The table lists 20 point defects in crystals that contain iron with their distance to the site's neighbours and change in volume per atom, calculated with r2SCAN in the unnamed plane-wave code.

```json
[
  {"crystal": "Fe", "crystal structure": "fcc", "defect": "Zn-doped, cell of 27 atoms", "mean distance to neighbours (Å)": 2.5709, "change in volume (%)": -0.002},
  {"crystal": "FeNi3", "crystal structure": "Cu3Au type", "defect": "W-doped, cell of 32 atoms", "mean distance to neighbours (Å)": 2.5380, "change in volume (%)": 1.554},
  {"crystal": "Fe5SiB2", "crystal structure": "I4/mcm", "defect": "Al-doped, cell of 32 atoms", "mean distance to neighbours (Å)": 2.3245, "change in volume (%)": 3.227},
  {"crystal": "AlFe3", "crystal structure": "Fm-3m", "defect": "Cu-doped, cell of 32 atoms", "mean distance to neighbours (Å)": 2.4817, "change in volume (%)": 0.108},
  {"crystal": "FeCo2Ge", "crystal structure": "Heusler", "defect": "Si-doped, cell of 32 atoms", "mean distance to neighbours (Å)": 2.4303, "change in volume (%)": -0.637},
  {"crystal": "Fe2CoGe", "crystal structure": "F-43m", "defect": "Al-doped, cell of 32 atoms", "mean distance to neighbours (Å)": 2.4768, "change in volume (%)": 0.200},
  {"crystal": "Fe11Si5", "crystal structure": "Pm-3m", "defect": "5% Sb", "mean distance to neighbours (Å)": 2.5200, "change in volume (%)": 1.421},
  {"crystal": "CsFeS2", "crystal structure": "Immm", "defect": "P-doped, cell of 32 atoms", "mean distance to neighbours (Å)": 2.1757, "change in volume (%)": -0.077},
  {"crystal": "FeGe", "crystal structure": "P2_13", "defect": "In-doped, cell of 32 atoms", "mean distance to neighbours (Å)": 2.7996, "change in volume (%)": 2.206},
  {"crystal": "Fe3Co5Pd2", "crystal structure": "P3m1", "defect": "16.7% Al", "mean distance to neighbours (Å)": 2.5962, "change in volume (%)": 0.786},
  {"crystal": "Fe2Ni3Pt3", "crystal structure": "Pmm2", "defect": "8.33% Pd", "mean distance to neighbours (Å)": 2.6605, "change in volume (%)": -0.146},
  {"crystal": "FePd4", "crystal structure": "R-3m", "defect": "14.3% Cr", "mean distance to neighbours (Å)": 2.7174, "change in volume (%)": 0.436},
  {"crystal": "MnFeNi3Pd3", "crystal structure": "Pmmm", "defect": "16.7% Li", "mean distance to neighbours (Å)": 2.6677, "change in volume (%)": -1.258},
  {"crystal": "Fe6Co6NiPt", "crystal structure": "P4mm", "defect": "8.33% Ru", "mean distance to neighbours (Å)": 2.6987, "change in volume (%)": 1.252},
  {"crystal": "FeNi", "crystal structure": "P4/mmm", "defect": "Cu-doped, cell of 32 atoms", "mean distance to neighbours (Å)": 2.5020, "change in volume (%)": -0.023},
  {"crystal": "Fe2O3", "crystal structure": "R-3c", "defect": "Br-doped, cell of 40 atoms", "mean distance to neighbours (Å)": 2.2874, "change in volume (%)": 16.070},
  {"crystal": "FePI", "crystal structure": "Pmn2_1", "defect": "Sb-doped, cell of 24 atoms", "mean distance to neighbours (Å)": 2.5108, "change in volume (%)": 3.604},
  {"crystal": "MnFe2NiB2", "crystal structure": "Fmm2", "defect": "Cu-doped, cell of 36 atoms", "mean distance to neighbours (Å)": 2.5293, "change in volume (%)": 0.329},
  {"crystal": "FeNiPt2", "crystal structure": "P4/mmm", "defect": "Au-doped, cell of 32 atoms", "mean distance to neighbours (Å)": 2.7539, "change in volume (%)": 1.707},
  {"crystal": "FeTe2", "crystal structure": "Pnnm", "defect": "As-doped, cell of 24 atoms", "mean distance to neighbours (Å)": 2.4761, "change in volume (%)": -1.911}
]
```

In-doped FeGe has the largest distance to the site's neighbours in the table, 2.7996 Å, and P-doped CsFeS2 the smallest, 2.1757 Å. Sorting the crystals by distance to the site's neighbours gives no clear pattern in their change in volume per atom. Of the crystals listed, 3 contain platinum. Their mean distance to the site's neighbours is 2.7044 Å, compared with 2.5061 Å for the others.